## Values of change in volume per atom and distance to the site's neighbours for point defects in crystals that contain gallium

The 17 point defects in crystals that contain gallium below are listed with their change in volume per atom and distance to the site's neighbours, computed by PBEsol in Quantum ESPRESSO.

```
crystal     crystal structure                      defect  change in volume (%)  mean distance to neighbours (Å)
GaPbBO4                  Pnma  Si-doped, cell of 28 atoms                -5.182                           1.8172
Li2AlGaO4                C2/m  Si-doped, cell of 32 atoms                 1.023                           1.8233
GaAl3N4                 Pm-3m   C-doped, cell of 32 atoms                 0.999                           2.0544
AlGaO3                    R3c                      25% Ge                 4.418                           2.0674
GaIn3N4                  P3m1                     6.25% C                 0.391                           2.1452
AlGaInN3                 P3m1  Pb-doped, cell of 24 atoms                 4.630                           2.2207
Y2AlGaO6                   R3  In-doped, cell of 40 atoms                -0.640                           2.2255
AlGaPN                   P3m1  Si-doped, cell of 36 atoms                -0.051                           2.3007
AlGa3P2N2                P3m1                       25% S                 7.624                           2.3686
Ga3SbP2                  P3m1                    16.7% Zn                -1.287                           2.3714
GaBP2                     R3m                      25% Cd                 1.639                           2.3783
Ga3AsN2                  P3m1   S-doped, cell of 24 atoms                 6.211                           2.3985
Ga2Pt            antifluorite  Co-doped, cell of 24 atoms                -2.194                           2.4156
GaSb              zinc blende                    6.25% Ge                -1.596                           2.4514
GaInSbP                  Pmm2                      25% Ge                -3.312                           2.5283
Ga3In3Sb5P                 Pm                      20% Si                -4.617                           2.5538
GaIn3Sb4                P-43m  Hf-doped, cell of 32 atoms                 1.650                           2.7934
```

Sorting by change in volume per atom does not bring the values of distance to the site's neighbours into any recognizable order. Of the crystals listed, Hf-doped GaIn3Sb4 has the largest distance to the site's neighbours (2.7934 Å) and Si-doped GaPbBO4 the smallest (1.8172 Å). For the 4 members that contain oxygen, the mean distance to the site's neighbours is 1.9833 Å. For all other members it is 2.3831 Å.